With VASP, the minimum optical phonon frequency, maximum zone-centre phonon frequency without LO shift, volume per atom and bulk modulus were computed at the PBEsol level for 8 crystals that contain copper, which are collected in the following table.

| crystal | structure | min. optical phonon at Γ (cm⁻¹) | max. phonon at Γ, no LO shift (cm⁻¹) | volume per atom (Å³) | bulk modulus (GPa) |
|---|---|---|---|---|---|
| In3Cu5O4 | C2 | 23.92 | 659 | 16.146 | 32.28 |
| Al2CuIr | P-6m2 | 84.01 | 352 | 13.815 | 161.26 |
| AlNiCu | Imm2 | 181.92 | 313 | 11.726 | 165.21 |
| ZnCuP | half-Heusler | 122.37 | 223 | 14.597 | 110.54 |
| GaCuHg2Te4 | I-4 | 28.94 | 203 | 30.408 | 48.36 |
| InCd2CuSe4 | I-42m | 46.71 | 200 | 26.155 | 56.95 |
| In4Cu | Ccce | 35.31 | 173 | 22.615 | 54.12 |
| CuAuI2 | R3m | 20.09 | 150 | 29.177 | 45.53 |

In general, a larger volume per atom goes with a lower minimum optical phonon frequency in this table, although the relation does not hold for every pair. Against this tendency, the minimum optical phonon frequency of InCd2CuSe4 (46.71 cm⁻¹) is higher than that of In3Cu5O4 (23.92 cm⁻¹), even though the volume per atom of InCd2CuSe4 (26.155 Å³) is larger than that of In3Cu5O4 (16.146 Å³). The largest volume per atom in the table is found for GaCuHg2Te4 (30.408 Å³), the smallest for AlNiCu (11.726 Å³).